Crystals of space group R3, calculated elastic constant C13 and density

Below are elastic constant C13 and density of 15 crystals of space group R3. All values were calculated with PBEsol in Quantum ESPRESSO.

```
crystal    C13 (GPa)  density (g/cm³)
Co3IrSi4       174.1             8.86
Ru4Si3Ge       130.4             8.84
Co3PtSi4       171.4             8.79
Hf3Si3N8        86.9             7.52
Co4Si3Ge       148.5             7.49
Co3PdSi4       160.0             7.22
Li2TaSbO6       96.0             6.57
ScAlGa2O6      122.7             5.19
Y3AlO6          95.7             5.18
Al3InO6        112.2             5.12
Zr3Si3N8        87.5             4.79
NaHgAs3O6       10.1             4.38
KHgAs3O6        17.4             4.38
ScAl3O6        116.7             3.99
B6PN5           64.9             3.38
```

A higher density is mostly found in crystals whose elastic constant C13 is higher. An exception: ScAl3O6 has a higher elastic constant C13 than Hf3Si3N8 (116.7 GPa against 86.9 GPa), while its density is lower (3.99 g/cm³ against 7.52 g/cm³). Hf3Si3N8 and Zr3Si3N8 have nearly the same elastic constant C13, 86.9 GPa and 87.5 GPa, but their density differs clearly: 7.52 g/cm³ against 4.79 g/cm³. The highest elastic constant C13 belongs to Co3IrSi4 (174.1 GPa), the lowest to NaHgAs3O6 (10.1 GPa).

Not every crystal here is known to be makeable. Calculations of this kind cannot settle that, and some of these crystals exist only on paper.